Volume per atom and maximum zone-centre phonon frequency without LO shift of crystals of space group C2/m

The volume per atom and maximum zone-centre phonon frequency without LO shift of 12 crystals of space group C2/m are given in the table. All of them were obtained from calculations with PET-OMat-S+D3(BJ) in UPET.

```
crystal,volume per atom (Å³),"max. phonon at Γ, no LO shift (cm⁻¹)"
K2MgMnF6,14.067,460.81
MgZnH4O4,8.064,3743.92
HfSeS,23.103,309.84
ZrSnN2Cl2,17.460,662.48
Y3Sc4N7,12.587,625.41
Sc4InN5,11.514,597.91
As2Te3,27.551,197.75
BaSe3,28.845,173.83
CdHgCl4,25.700,220.23
ZrPtS4,20.143,357.51
CaCdI4,37.633,200.77
B2PN,11.673,1214.89
```

MgZnH4O4 has the highest maximum zone-centre phonon frequency without LO shift in the table, at 3743.92 cm⁻¹. The lowest maximum zone-centre phonon frequency without LO shift belongs to BaSe3, at 173.83 cm⁻¹. As a rough guide, the crystals whose maximum zone-centre phonon frequency without LO shift is higher are mostly the ones whose volume per atom is smaller. The tendency does not hold for ZrSnN2Cl2 and Sc4InN5. Although ZrSnN2Cl2 has a higher maximum zone-centre phonon frequency without LO shift (662.48 cm⁻¹ against 597.91 cm⁻¹), its volume per atom (17.460 Å³) is larger than that of Sc4InN5 (11.514 Å³).